### Gap between filled and empty levels and defect formation energy for a set of oxygen vacancies

The table below lists the gap between filled and empty levels and defect formation energy of 8 oxygen vacancies, calculated with PBEsol in Quantum ESPRESSO 7.5.

| crystal | crystal structure | defect | gap between filled and empty levels (eV) | defect formation energy (eV) |
|---|---|---|---|---|
| MgTa2O6 | P4_2/mnm | O vacancy (site 1 of 2), cell of 35 atoms | 0.66 | 6.61 |
| Mg2SiO4 | Pbam | O vacancy (3-fold site), cell of 27 atoms | 2.22 | 6.55 |
| TiO2 | P6_222 | O vacancy, cell of 26 atoms | 0.68 | 6.12 |
| MgZnO2 | P3m1 | O vacancy (site 2 of 6), cell of 35 atoms | 0.28 | 6.11 |
| Ba3NbAlO7 | I4mm | O vacancy (site 5 of 5), cell of 23 atoms | 0.00 | 5.40 |
| ZrHf2TiO8 | Pm | O vacancy (next to 1 Hf, 3 O and 2 Ti), cell of 23 atoms | 0.40 | 4.99 |
| Ga3InO6 | Cm | O vacancy (site 6 of 6), cell of 29 atoms | 1.87 | 4.39 |
| Ba2H3NO6 | P-62m | O vacancy (3-fold site), cell of 23 atoms | 2.61 | 1.49 |

Across these crystals, defect formation energy shows no clear dependence on gap between filled and empty levels. Defect energies here are for neutral defects, with atoms exchanged with the pure elements.